### The change in volume per atom and distance to the site's neighbours of point defects in crystals that contain tellurium

Using VASP 6.6.1 with PBEsol, the change in volume per atom and distance to the site's neighbours were calculated for 12 point defects in crystals that contain tellurium, and the table below gives the values.

| crystal | crystal structure | defect | change in volume (%) | mean distance to neighbours (Å) |
|---|---|---|---|---|
| MgTe | wurtzite | 25% Ga | -0.9 | 2.741 |
| InTe | rock salt | Se-doped, cell of 32 atoms | -1.0 | 2.981 |
| Zn2TeS | P3m1 | 6.25% Al | 1.2 | 2.611 |
| TiTeO | P3m1 | Bi-doped, cell of 27 atoms | 1.6 | 2.551 |
| Sr2CuTeO6 | I4/m | 8.33% N | 0.1 | 1.975 |
| AlCuTe2 | R-3m | Cd-doped, cell of 28 atoms | 2.2 | 2.918 |
| Sc2GeTe2Se2 | Imm2 | In-doped, cell of 35 atoms | 1.1 | 2.908 |
| Pb6Te5Se | P2/m | Sb-doped, cell of 24 atoms | -0.9 | 3.145 |
| SnPbTe2 | R-3m | 25% Tl | -0.3 | 3.198 |
| GaCuTe2 | I-42d | 12.5% Ge | 0.9 | 2.744 |
| Mg4TeO7 | F-43m | Al-doped, cell of 24 atoms | 0.5 | 1.781 |
| Mg2Zn2Te3Se | Pm | P-doped, +2% biaxial strain in the (001) plane, cell of 32 atoms | -1.4 | 2.430 |

At one end of the range lies Cd-doped AlCuTe2, with a change in volume per atom of 2.2 %. At the other lies P-doped Mg2Zn2Te3Se, with -1.4 %. Comparing distance to the site's neighbours with change in volume per atom across the table reveals no clear pattern. Taken on their own, the 3 crystals that contain magnesium give a mean change in volume per atom of -0.6 %, against 0.5 % for the rest. MgTe with 25% Ga and GaCuTe2 with 12.5% Ge have nearly the same distance to the site's neighbours, 2.741 Å and 2.744 Å, but clearly different change in volume per atom, -0.9 % and 0.9 %.